Crystals of space group Imm2 that contain nitrogen: densities of states near the Fermi level

For 12 crystals of space group Imm2 that contain nitrogen, the densities of states near the Fermi level were calculated with PBE. The calculations were run in SIESTA, and the results are collected in the table below. Each crystal structure had first been relaxed using PBEsol. Unlike the other columns, the mean atomic mass comes from the formula alone.

```
crystal	DOS within 0.2 eV of the Fermi level (states/eV per atom)	mean atomic mass (u)
HfTaWN3	0.363	98
HfTaNbN3	0.324	82
HfNb2CN2	0.309	67
ZrHfVN3	0.411	60
HfTiNbN3	0.360	60
ZrHfTiN3	0.373	60
HfTi2CN2	0.358	52
Al2InAsN2	0.146	45
NbVN2	0.145	43
InB2PN2	0.084	33
GaB2PN2	0.115	25
AlB2PN2	0.093	18
```

The density of states near the Fermi level ranges from 0.084 states/eV per atom for InB2PN2 to 0.411 states/eV per atom for ZrHfVN3. Where the mean atomic mass is higher, the density of states near the Fermi level is mostly higher too. HfTaNbN3 and ZrHfVN3 run against this tendency. HfTaNbN3 has the higher mean atomic mass (82 u against 60 u), yet its density of states near the Fermi level is lower (0.324 states/eV per atom against 0.411 states/eV per atom). HfNb2CN2 and HfTiNbN3 form a second exception. HfNb2CN2 has the higher mean atomic mass of the two, at 67 u against 60 u. Its density of states near the Fermi level, however, is lower than that of HfTiNbN3, at 0.309 states/eV per atom against 0.360 states/eV per atom. Among the 7 entries that contain hafnium, the mean density of states near the Fermi level is 0.357 states/eV per atom. Among the other entries, it is 0.117 states/eV per atom. The series AlB2PN2 0.093 states/eV per atom, GaB2PN2 0.115 states/eV per atom, InB2PN2 0.084 states/eV per atom shows no steady trend in the density of states near the Fermi level as one element moves down its group.